## Shear modulus, density and longitudinal speed of sound across crystals that contain potassium

Here is a table of 9 crystals that contain potassium with their shear modulus, density and longitudinal speed of sound, all calculated with rev-vdW-DF2 in CP2K 2026.2.

\begin{tabular}{lrrrr}
\hline
crystal & structure & shear modulus (GPa) & density (g/cm³) & longitudinal speed of sound (km/s) \\
\hline
K2Pb2SbP & P3m1 & 12 & 5.0 & 2.7 \\
K2Sn2SbP & P3m1 & 15 & 3.8 & 3.4 \\
KSnP & P6\_3mc & 19 & 3.5 & 3.9 \\
K3BaSe2I & P4/mmm & 10 & 2.9 & 3.3 \\
K2CuAsCl6 & Fm-3m & 15 & 2.9 & 4.5 \\
K3BaSe2Br & P4/mmm & 11 & 2.8 & 3.5 \\
K2CuPCl6 & Fm-3m & 16 & 2.7 & 4.7 \\
K3BaSe2Cl & P4/mmm & 11 & 2.7 & 3.6 \\
KF & rock salt & 19 & 2.5 & 4.8 \\
\hline
\end{tabular}

On the whole, the longitudinal speed of sound rises along with the shear modulus: where the shear modulus is higher, the longitudinal speed of sound is usually higher too. K2Sn2SbP and K3BaSe2Cl are a case where the trend breaks. Although K2Sn2SbP has the higher shear modulus, at 15 GPa versus 11 GPa, its longitudinal speed of sound is lower, at 3.4 km/s versus 3.6 km/s. If you take only the 3 crystals that contain selenium, their mean shear modulus is 11 GPa. For the others it is 16 GPa.